# A table of mean nearest-neighbour distance and density for crystals of two elements

Using LAMMPS 22 Jul 2025 with EAM, we calculated the mean nearest-neighbour distance and density of 11 crystals of two elements. The results are tabulated here. The mean atomic mass is not a calculated result but follows from the formula.

| crystal | structure | mean nearest-neighbour distance (Å) | density (g/cm³) | mean atomic mass (u) |
|---|---|---|---|---|
| AlNi | P3m1 | 2.49 | 5.7 | 43 |
| AlFe3 | Fm-3m | 2.53 | 6.4 | 49 |
| Al2Cu3 | C2/m | 2.52 | 6.4 | 49 |
| AlCu3 | P4/mmm | 2.57 | 7.5 | 54 |
| FeCo2 | P-3m1 | 2.51 | 8.6 | 58 |
| Ti2W | I4/mmm | 2.80 | 9.1 | 93 |
| CoPt | Pmma | 2.58 | 16.6 | 127 |
| Ag2Au | I4/mmm | 2.81 | 13.3 | 138 |
| PdPt | Imma | 2.75 | 17.0 | 151 |
| ReW4 | C2/m | 2.69 | 20.2 | 184 |
| TaPt3 | Pmmn | 2.72 | 19.8 | 192 |

A higher mean atomic mass mostly goes with a larger mean nearest-neighbour distance, though not in every case. This does not hold for ReW4 and Ti2W: ReW4 has the higher mean atomic mass (184 u against 93 u), but its mean nearest-neighbour distance is smaller (2.69 Å against 2.80 Å). A further exception is TaPt3: its mean atomic mass of 192 u is higher than the 138 u of Ag2Au, yet its mean nearest-neighbour distance of 2.72 Å is smaller than that of Ag2Au (2.81 Å). With 2.81 Å, the mean nearest-neighbour distance of Ag2Au is the largest in the set. At the other end, AlNi has 2.49 Å.